Scope: 10 crystals that contain silicon. Quantities: minimum direct gaps. Method: G0W0@PBEsol, run in VASP. The crystal structures were relaxed beforehand with a different method, PBEsol. Mean atomic mass is derived from the formula, not from the calculations.

| crystal | mean atomic mass (u) | minimum direct gap (eV) |
|---|---|---|
| LiSiBSe4 (I-4) | 51.67 | 3.583 |
| Si4GeSn (Imm2) | 50.61 | 0.746 |
| SiGe (P2_1/m) | 50.36 | 1.044 |
| SiGe (Cm) | 50.36 | 1.052 |
| CaSc2Si2 (P4mm) | 37.23 | 0.989 |
| Si2GeSnO8 (Cmm2) | 31.29 | 4.702 |
| Si5SnC6 (P3m1) | 27.60 | 3.197 |
| Si3GeO8 (Cmmm) | 23.74 | 6.465 |
| Si3GeO8 (Pmmm) | 23.74 | 6.669 |
| SiO2 (C222_1) | 20.03 | 8.791 |

- The extremes of minimum direct gap are 8.791 eV for SiO2 and 0.746 eV for Si4GeSn.
- Crystals with a higher mean atomic mass mostly have a smaller minimum direct gap.
- LiSiBSe4 departs from the tendency relative to CaSc2Si2: a higher mean atomic mass (51.67 u against 37.23 u) with a larger minimum direct gap (3.583 eV against 0.989 eV).
- Mean minimum direct gap: 6.657 eV for the 4 crystals that contain oxygen, 1.768 eV for the rest.